For 7 crystals that contain selenium, the table shows minimum direct gaps. These are results of SCAN calculations run in VASP. Before these calculations, each structure was relaxed using PBEsol. Mean atomic mass is taken from the formula rather than calculated.

| crystal | mean atomic mass (u) | minimum direct gap (eV) |
|---|---|---|
| SnPb5Se3S3 (Cm) | 124.0 | 0.28 |
| ZnCd2Hg2Se5 (Imm2) | 108.6 | 0.23 |
| Zr3HfSe8 (P1) | 90.3 | 0.94 |
| Mg2Pb3SeS4 (R3m) | 87.7 | 1.10 |
| Y2CdSe4 (spinel) | 86.6 | 1.02 |
| Zn2TeSe (P3m1) | 84.3 | 0.90 |
| Cs2CdSe2O6 (R-3m) | 57.5 | 4.49 |

The minimum direct gap ranges from 0.23 eV for ZnCd2Hg2Se5 to 4.49 eV for Cs2CdSe2O6. On the whole, the minimum direct gap is smaller where the mean atomic mass is higher. Mg2Pb3SeS4 and Zn2TeSe are an exception. The mean atomic mass of Mg2Pb3SeS4, 87.7 u, exceeds that of Zn2TeSe, 84.3 u, yet the minimum direct gap of Mg2Pb3SeS4 is larger: 1.10 eV against 0.90 eV.